## On the elastic constant C12 and mean nearest-neighbour distance of crystals that contain rubidium

The table below lists the elastic constant C12 and mean nearest-neighbour distance of 9 crystals that contain rubidium, which I calculated with LDA in CP2K. The mean atomic mass in the table is not a result of the calculations. It follows directly from the formula.

```
crystal            structure  C12 (GPa)  mean atomic mass (u)  mean nearest-neighbour distance (Å)
Rb2Te           antifluorite       10.2                  99.5                                 3.60
RbSnAs                P6_3mc       20.3                  93.0                                 2.91
RbCdBr3     cubic perovskite       17.8                  87.5                                 2.92
RbKIBr                   R3m        9.1                  82.8                                 3.32
Rb4TiSe4               P-43m       10.6                  78.4                                 2.82
Rb2Ca2SbAs              P4mm        5.6                  74.6                                 3.15
RbKSn2O3                R-3m       26.3                  58.6                                 2.29
RbAsO3      cubic perovskite       62.8                  41.7                                 2.09
RbC8                  P6/mmm       94.8                  20.2                                 1.61
```

The elastic constant C12 ranges from 5.6 GPa for Rb2Ca2SbAs up to 94.8 GPa for RbC8. As a rough rule, the higher the elastic constant C12, the smaller the mean nearest-neighbour distance, with some exceptions. Compare Rb2Te and Rb2Ca2SbAs. The elastic constant C12 is 10.2 GPa for Rb2Te and 5.6 GPa for Rb2Ca2SbAs, the mean nearest-neighbour distance 3.60 Å and 3.15 Å. Here the crystal with the higher elastic constant C12 has the larger mean nearest-neighbour distance, contrary to the trend.